Elastic constant C12 and longitudinal speed of sound for a set of crystals of space group Im-3

For 6 crystals of space group Im-3, the elastic constant C12 and longitudinal speed of sound were calculated with SevenNet-0, using SevenNet, and are given in the following table.

```
crystal  C12 (GPa)  longitudinal speed of sound (km/s)
TiAl12          65                               6.109
TaAl12          71                               5.574
CoSb3           62                               3.813
FeSb3           56                               3.791
NiSb3           61                               3.675
PdSb3           52                               3.330
```

A higher elastic constant C12 goes, as a rule, with a higher longitudinal speed of sound. The tendency does not hold for TaAl12 and TiAl12. With an elastic constant C12 of 71 GPa, TaAl12 exceeds TiAl12 (65 GPa), but the longitudinal speed of sound of TaAl12, 5.574 km/s, is lower than that of TiAl12, 6.109 km/s. Of all crystals listed, TaAl12 has the highest elastic constant C12 (71 GPa) and PdSb3 the lowest (52 GPa).